Crystals of space group C2/m: net spin moment per atom and density of states near the Fermi level

For 10 crystals of space group C2/m, we compute the net spin moment per atom and density of states near the Fermi level with WC, using SIESTA, and collect the results in the table below. We first relax all structures with PBEsol and then carry out the calculations on them.

| crystal | net moment per atom (μB) | DOS within 0.2 eV of the Fermi level (states/eV per atom) |
|---|---|---|
| Cr2NiS4 | 0.624 | 0.5 |
| Mn2NiS4 | 0.317 | 0.7 |
| CoCu4 | 0.294 | 0.7 |
| Fe3Ni2Pd | 1.614 | 0.8 |
| Co6Pd | 1.478 | 1.0 |
| NiCu | 0.125 | 1.0 |
| CoNi4 | 0.844 | 1.3 |
| Mn2Fe2Co | 1.658 | 1.3 |
| Ni2PdPt | 0.508 | 1.5 |
| NiPd | 0.536 | 1.5 |

We find no clear connection between the net spin moment per atom and the density of states near the Fermi level of these crystals.